### Computed effective electron masses across crystals that contain tin

So far, 6 crystals that contain tin have been calculated with PBEsol in Elk 10.4.9, and their effective electron masses are listed in the table. Relaxation of the structures had been done with PBE before this step. Unlike the other columns, the mean atomic mass comes from the formula and not from the calculations.

```
crystal          structure  mean atomic mass (u)  electron mass (mₑ)
Sn3As4               P-43m                  93.7               0.083
ScSnSe2I             I-4m2                  89.7               0.214
SnPbO3    cubic perovskite                  74.8               0.226
RbKSn2O3              R-3m                  58.6               0.313
K2Sn2O3               R-3m                  51.9               0.305
Na2Sn2O3              R-3m                  47.3               0.300
```

The largest effective electron mass in the table belongs to RbKSn2O3, at 0.313 mₑ, and the smallest to Sn3As4, at 0.083 mₑ. In general, the effective electron mass is smaller where the mean atomic mass is higher, with some exceptions. Against this trend, RbKSn2O3 has a higher mean atomic mass than Na2Sn2O3 (58.6 u and 47.3 u), but its effective electron mass of 0.313 mₑ is larger than the 0.300 mₑ of Na2Sn2O3.